## Results for formation energy and volume per atom of crystals of space group Cmmm

The formation energy and volume per atom of 11 crystals of space group Cmmm have been calculated with MACE-MPA-0, using MACE. The results are collected in the following table. The values of mean atomic mass were obtained from the formula, not from the calculations.

| crystal | mean atomic mass (u) | formation energy (eV/atom) | volume per atom (Å³) |
|---|---|---|---|
| TiGe3O8 | 32.8 | −2.115 | 9.93 |
| Ba2SrTi3O9 | 43.3 | −3.243 | 12.82 |
| ScTaO4 | 48.3 | −3.330 | 12.17 |
| MnFe2Ni5 | 57.5 | −0.058 | 11.33 |
| Mn2FeNi9 | 57.8 | −0.120 | 11.34 |
| Ba4Zr5PbO15 | 58.1 | −3.214 | 15.32 |
| Li2Ta | 64.9 | 0.397 | 17.16 |
| Ti2SnPb3O9 | 65.3 | −2.127 | 13.04 |
| Fe2NiPt | 91.4 | −0.126 | 12.91 |
| LaGaInCo | 95.6 | −0.395 | 22.04 |
| AgIr3 | 171.1 | 0.363 | 14.88 |

For LaGaInCo a volume per atom of 22.04 Å³ was obtained, the largest in the set, and for TiGe3O8 one of 9.93 Å³, the smallest. Where the mean atomic mass is higher, the volume per atom is mostly larger too. This tendency is not followed by Fe2NiPt and Ba4Zr5PbO15. Although Fe2NiPt has the higher mean atomic mass (91.4 u, compared with 58.1 u for Ba4Zr5PbO15), its volume per atom of 12.91 Å³ is smaller than the 15.32 Å³ of Ba4Zr5PbO15.